The table below lists formation energy, elastic constant C33 and Poisson's ratio for 9 crystals that contain silicon. All values were calculated with MACE-MPA-0 in MACE.

```json
[
  {"crystal": "VWSi2Ge2", "structure": "P4mm", "formation energy (eV/atom)": -0.204, "C33 (GPa)": 342.03, "Poisson's ratio": 0.205},
  {"crystal": "La4Zr2SiO12", "structure": "R-3", "formation energy (eV/atom)": -3.438, "C33 (GPa)": 207.15, "Poisson's ratio": 0.313},
  {"crystal": "TiPdSi", "structure": "P4/nmm", "formation energy (eV/atom)": -0.443, "C33 (GPa)": 162.43, "Poisson's ratio": 0.316},
  {"crystal": "CoMoSi", "structure": "P-62m", "formation energy (eV/atom)": -0.462, "C33 (GPa)": 349.88, "Poisson's ratio": 0.318},
  {"crystal": "PdPt3Si4", "structure": "I4mm", "formation energy (eV/atom)": -0.585, "C33 (GPa)": 400.92, "Poisson's ratio": 0.333},
  {"crystal": "Mg3Si2GeN6", "structure": "P31m", "formation energy (eV/atom)": -0.745, "C33 (GPa)": 301.41, "Poisson's ratio": 0.343},
  {"crystal": "Pt3IrSi4", "structure": "I4mm", "formation energy (eV/atom)": -0.584, "C33 (GPa)": 387.69, "Poisson's ratio": 0.344},
  {"crystal": "ZrTi2Si2", "structure": "I4/mmm", "formation energy (eV/atom)": -0.677, "C33 (GPa)": 269.61, "Poisson's ratio": 0.356},
  {"crystal": "VSi2B", "structure": "R3m", "formation energy (eV/atom)": 0.023, "C33 (GPa)": 220.85, "Poisson's ratio": 0.380}
]
```

Among these crystals, VSi2B has the highest formation energy (0.023 eV/atom) and La4Zr2SiO12 the lowest (-3.438 eV/atom). No clear trend links the Poisson's ratio to the formation energy within this table. A similar Poisson's ratio does not mean a similar formation energy: La4Zr2SiO12 and CoMoSi have 0.313 and 0.318, but -3.438 eV/atom and -0.462 eV/atom.